Substitution energy, maximum atomic spin moment and gap between filled and empty levels of antimony-doped crystals that contain oxygen, calculated values

Calculated values of the substitution energy, maximum atomic spin moment and gap between filled and empty levels are reported here for 6 antimony-doped crystals that contain oxygen. All calculations used PBEsol as implemented in Quantum ESPRESSO 7.5.

| crystal | crystal structure | defect | substitution energy (eV) | max. spin moment of an atom (μB) | gap between filled and empty levels (eV) |
|---|---|---|---|---|---|
| MgO | rock salt | Sb-doped, cell of 32 atoms | 8.5 | 0.1 | 0.0 |
| Mg3Al2O6 | R3m | Sb-doped, cell of 44 atoms | 6.5 | 0.1 | 0.0 |
| KZn2BBr2O3 | R32 | Sb-doped, cell of 63 atoms | 3.4 | 0.1 | 0.0 |
| BaTiB2O6 | R-3 | Sb-doped, cell of 40 atoms | 6.6 | 0.2 | 0.1 |
| Hf2SiSnO8 | I-4m2 | Sb-doped, cell of 48 atoms | 1.9 | 0.1 | 0.3 |
| Si2N2O | Cmc2_1 | Sb-doped, cell of 30 atoms | 6.3 | 0.2 | 0.4 |

A larger gap between filled and empty levels is, for the most part, accompanied by a larger maximum atomic spin moment. The tendency does not hold for Sb-doped Hf2SiSnO8 compared with Sb-doped BaTiB2O6. Although the gap between filled and empty levels of Sb-doped Hf2SiSnO8 is larger, 0.3 eV as opposed to 0.1 eV, its maximum atomic spin moment of 0.1 μB is smaller than the 0.2 μB of Sb-doped BaTiB2O6. The defect energies refer to neutral defects and to atoms exchanged with the pure elements.